The effective hole mass and band gap of 9 crystals that contain oxygen were calculated with r2SCAN+rVV10. The program was VASP. The results are in the table. The structures used here come from an earlier relaxation with PBE.

\begin{tabular}{lrr}
\hline
crystal & hole mass (mₑ) & band gap (eV) \\
\hline
CrInO3 (R3c) & 2.975 & 1.813 \\
CdCO3 (R-3c) & 1.776 & 3.124 \\
AlInCu2O4 (P2/m) & 1.216 & 1.221 \\
NbAlSn2O6 (P4/mmm) & 0.376 & 0.828 \\
YMg2VO6 (Cc) & 5.332 & 2.444 \\
YScAl2O6 (P4/mmm) & 0.714 & 2.176 \\
Bi3AsO7 (P-1) & 1.681 & 2.410 \\
Mg2Sn3O8 (P6\_3mc) & 3.161 & 2.470 \\
YMg2NbO6 (Cc) & 3.997 & 3.843 \\
\hline
\end{tabular}

The effective hole mass ranges from 0.376 mₑ for NbAlSn2O6 to 5.332 mₑ for YMg2VO6. Crystals with a larger band gap mostly have a larger effective hole mass as well. CdCO3 has a larger band gap than YMg2VO6 (3.124 eV against 2.444 eV). Yet its effective hole mass is smaller: 1.776 mₑ against 5.332 mₑ. The band gap of YMg2VO6 is 2.444 eV, close to the 2.470 eV of Mg2Sn3O8. The effective hole mass, however, is 5.332 mₑ for YMg2VO6 and 3.161 mₑ for Mg2Sn3O8.